This table covers 9 crystals that contain magnesium. The columns give maximum zone-centre phonon frequency without LO shift, band gap and density, calculated with BEEF-vdW using VASP. No calculation was needed for the mean atomic mass. The formula gives it.

```
crystal      structure  max. phonon at Γ, no LO shift (cm⁻¹)  band gap (eV)  density (g/cm³)  mean atomic mass (u)
MgSnPbTe3         P3m1                                   189           0.27             6.22                 122.2
MgSnPbS3          P3m1                                   274           0.44             5.19                  74.4
Mg2AlAgSe4       I-42m                                   341           1.81             3.91                  62.4
MgO          rock salt                                   362           4.64             3.46                  20.2
MgBePb2As4         I-4                                   468           0.00             5.66                  93.4
MgHf3N4          Pm-3m                                   524           0.00            11.20                  77.0
Mg2Al2Te2S3      P-3m1                                   547           2.38             3.31                  50.4
Mg2NbAlO6        Fm-3m                                   924           1.67             3.96                  26.4
MgSn3C4N8         R-3m                                  1943           1.00             3.64                  33.8
```

On the whole, the density drops as the band gap rises. MgSnPbTe3 and MgBePb2As4 go against the tendency. The band gap is larger for MgSnPbTe3, at 0.27 eV against 0.00 eV. Its density is still higher, at 6.22 g/cm³ against 5.66 g/cm³. Of all entries, MgHf3N4 has the highest density (11.20 g/cm³). Mg2Al2Te2S3 has the lowest (3.31 g/cm³). The 3 crystals that contain aluminium have a mean density of 3.73 g/cm³. The others average 5.89 g/cm³.